### Computed work function and density of states near the Fermi level for films that contain tungsten

Here are 14 films that contain tungsten, each with its work function and density of states near the Fermi level as calculated using r2SCAN+rVV10 in VASP 6.6.1. The crystal structures had already been relaxed with PBE before these calculations were made.

| crystal | crystal structure | film | work function (eV) | DOS within 0.2 eV of the Fermi level (states/eV per atom) |
|---|---|---|---|---|
| CrW4(0001) | R-3m | 4.5 Å | 3.960 | 1.266 |
| TiW2(100) | Fmmm | 6.3 Å | 3.986 | 1.210 |
| Ta2W(110) | P4/mmm | 6.9 Å | 4.929 | 1.156 |
| WMo(010) | Cmmm | 9.0 Å | 4.885 | 0.725 |
| NbW2Mo2(100) | – | 13 Å, Nb at the surface | 3.727 | 0.706 |
| TaW2Mo2(100) | – | 13 Å, Ta at the surface | 3.900 | 0.652 |
| TiVW2N2(100) | Imm2 | 6.3 Å | 4.055 | 0.643 |
| CoWP(001) | Pnma | 10.1 Å | 4.444 | 0.586 |
| WSi2(100) | I4/mmm | 9.7 Å | 5.053 | 0.492 |
| WGe2(100) | I4/mmm | 5.0 Å | 4.868 | 0.476 |
| WN(11-20) | WC type | 10.0 Å | 4.584 | 0.392 |
| TiTa4WC6(010) | C2/m | 14.1 Å | 4.077 | 0.354 |
| W3Si5Ge(010) | Fmm2 | 20.7 Å | 4.341 | 0.328 |
| NbWSi4(010) | Cmmm | 16.1 Å | 4.397 | 0.313 |

For work function, WSi2(100) sits at the upper end of the table with 5.053 eV and NbW2Mo2(100) at the lower end with 3.727 eV. Knowing the work function of a crystal in this table tells one little about its density of states near the Fermi level.